The table lists elastic constant C44, maximum zone-centre phonon frequency without LO shift and Young's modulus for 12 crystals of space group P3m1, all computed with PET-OMat-S in UPET.

```
crystal     C44 (GPa)  max. phonon at Γ, no LO shift (cm⁻¹)  Young's modulus (GPa)
Hg8SeS7          14.4                                   265                  44.34
Ni3CuAg2         36.7                                   272                 123.94
Cu6TeS5          12.8                                   323                  34.48
MgHg5S6          14.9                                   333                  44.33
Co2Pt2SiGe       62.0                                   376                 140.11
Al6NiPt3         78.1                                   378                 189.82
GaAlP2           39.5                                   425                 118.12
Si5Sn3           26.8                                   434                  73.81
Al3Ga3SbP5       35.2                                   438                 100.84
TaCrN2           31.7                                   570                 121.47
CdGeBiN           4.1                                   581                  32.49
Si4GeC5         148.4                                   903                 405.78
```

The Young's modulus ranges from 32.49 GPa for CdGeBiN to 405.78 GPa for Si4GeC5. A higher Young's modulus usually goes with a higher elastic constant C44. Compare Hg8SeS7 and MgHg5S6: the Young's modulus of Hg8SeS7 is higher (44.34 GPa against 44.33 GPa), while its elastic constant C44 is lower (14.4 GPa against 14.9 GPa). For the 3 entries that contain silicon, the Young's modulus averages 206.57 GPa. The remaining ones average 89.98 GPa.